We calculated the minimum direct gaps of 6 crystals that contain lithium with PBE+D3 in ABINIT and give the results in the table. All structures used here come from an earlier relaxation with PBEsol. Mean atomic masses are given for comparison. They follow from the formula and are not an output of the calculations.

\begin{tabular}{lrr}
\hline
crystal & mean atomic mass (u) & minimum direct gap (eV) \\
\hline
LiH2BrO (Cmcm) & 21.0 & 4.676 \\
LiH2IO (Cmcm) & 30.4 & 3.835 \\
KLi3GeO4 (P-1) & 21.8 & 3.711 \\
LiIO3 (P6\_3) & 36.4 & 3.506 \\
LiAg2BrCl2 (P3m1) & 62.2 & 1.841 \\
LiSe3I (P6\_3) & 74.2 & 1.445 \\
\hline
\end{tabular}

Sorting by minimum direct gap roughly sorts by mean atomic mass as well, but in the opposite direction. LiH2IO and KLi3GeO4 go the other way. Although the minimum direct gap of LiH2IO is larger (3.835 eV versus 3.711 eV), its mean atomic mass of 30.4 u is higher than the 21.8 u found for KLi3GeO4. The largest minimum direct gap in the set belongs to LiH2BrO at 4.676 eV, the smallest to LiSe3I at 1.445 eV.